Using SIESTA with vdW-DF2, we calculated the band gap and ionisation energy of 12 films with (11-20) faces, and the results are collected in the table. Structures used here were relaxed beforehand with PBEsol.

```
crystal            crystal structure    film  band gap (eV)  ionisation energy (eV)
AlIn4Sb5(11-20)                  R3m   9.1 Å           0.79                   4.653
ZnCd2HgO4(11-20)                P3m1   3.5 Å           1.27                   5.476
CsNiCl3(11-20)              P6_3/mmc  14.2 Å           0.75                   5.432
Al2Ga2InP5(11-20)                R3m   3.9 Å           2.08                   5.766
GaInN2(11-20)                   P3m1   6.7 Å           0.90                   5.751
Sc3C2F(11-20)                  P-3m1   9.9 Å           0.54                   3.040
InGaZnO4(11-20)                  R3m   6.6 Å           1.65                   6.627
Al3SbAs2(11-20)                 P3m1   4.1 Å           1.94                   5.479
CsKBr2(11-20)                  P-3m1   9.4 Å           4.00                   5.696
AlGaInN3(11-20)                 P3m1   9.8 Å           1.07                   5.579
GaInSbAs(11-20)                  R3m   8.6 Å           0.79                   4.800
Mn2SeS(11-20)                   P3m1   4.0 Å           0.19                   4.964
```

- Across the table, band gap mostly increases along with ionisation energy, so a higher ionisation energy tends to mean a larger band gap.
- Consider GaInN2(11-20) and Al3SbAs2(11-20). Although the ionisation energy of GaInN2(11-20) is higher (5.751 eV against 5.479 eV), its band gap is smaller: 0.90 eV against 1.94 eV.
- Also against the trend: InGaZnO4(11-20) has a higher ionisation energy than CsKBr2(11-20) (6.627 eV vs. 5.696 eV) but a smaller band gap (1.65 eV vs. 4.00 eV).
- CsKBr2(11-20) has the largest band gap in the table, at 4.00 eV, and Mn2SeS(11-20) the smallest, at 0.19 eV.
- Al2Ga2InP5(11-20) and CsKBr2(11-20) have nearly the same ionisation energy (5.766 eV and 5.696 eV) but clearly different band gap: 2.08 eV against 4.00 eV.